Net spin moment per atom and work function across films with (110) faces

Using VASP with LDA, the net spin moment per atom and work function were calculated for 9 films with (110) faces, and the results are collected below. The geometries were not optimised in these runs but taken from relaxations performed with PBEsol.

```
crystal        crystal structure   film  net moment per atom (μB)  work function (eV)
LiTiFePt(110)              F-43m  6.2 Å                       0.3                4.15
CrCo2Si(110)             Heusler  3.9 Å                       0.6                4.92
TiCrN2(110)               P4/mmm  8.3 Å                       0.6                3.71
Mn3Si(110)                 Fm-3m  7.9 Å                       0.6                5.15
AlFe(110)              CsCl type  4.0 Å                       0.9                4.61
FeNi2Pt(110)                Pmmm  4.2 Å                       1.1                5.48
CoNi(110)                 P4/mmm  5.1 Å                       1.2                5.17
Fe3Si(110)                 Fm-3m  3.9 Å                       1.5                5.06
Fe2PdPt(110)                Pmmm  4.3 Å                       1.7                5.28
```

The table shows a tendency for net spin moment per atom and work function to increase together: where the net spin moment per atom is larger, the work function is mostly larger. The tendency does not hold for AlFe(110) compared with Mn3Si(110). Although the net spin moment per atom of AlFe(110) is larger, 0.9 μB as opposed to 0.6 μB, its work function of 4.61 eV is smaller than the 5.15 eV of Mn3Si(110). Of all entries, the work function is largest for FeNi2Pt(110), at 5.48 eV, and smallest for TiCrN2(110), at 3.71 eV.